Calculated with SevenNet-0 in SevenNet 0.13.0, the defect formation energy and maximum shift of a host atom of 9 point defects in crystals that contain titanium are collected in the table below.

\begin{tabular}{lrrrr}
\hline
crystal & crystal structure & defect & defect formation energy (eV) & max. shift of a host atom (Å) \\
\hline
TiSiC2 & P6\_3mc & Si-on-C antisite (next to 3 Si and 1 Ti), cell of 32 atoms & 1.656 & 0.870 \\
TiGa & P4/mmm & Ga vacancy, cell of 31 atoms & 2.240 & 0.069 \\
Zr3HfTi2N6 & Cm & Ti-on-Zr antisite (site 1 of 3), cell of 36 atoms & -0.054 & 0.060 \\
Hf3TiO8 & I-42m & O vacancy (4-fold site), cell of 23 atoms & 5.967 & 0.308 \\
TiNb2MoN4 & P2/m & Mo vacancy, cell of 31 atoms & 0.607 & 0.184 \\
Ti3CN2 & P-3m1 & C vacancy, cell of 47 atoms & 1.197 & 0.093 \\
ZrHfTi2Si8 & Pm & Si vacancy (site 6 of 8), cell of 23 atoms & 0.959 & 0.381 \\
TiZn & CsCl type & Zn vacancy, cell of 31 atoms & 1.500 & 0.120 \\
HfTiSi2O8 & I-4m2 & Hf-on-Si antisite (site 2 of 2), cell of 36 atoms & 1.097 & 0.558 \\
\hline
\end{tabular}

For these crystals, knowing the maximum shift of a host atom says little about the defect formation energy. Of all entries, the Si-on-C antisite in TiSiC2 shows the largest maximum shift of a host atom and the Ti-on-Zr antisite in Zr3HfTi2N6 the smallest, with 0.870 Å and 0.060 Å respectively.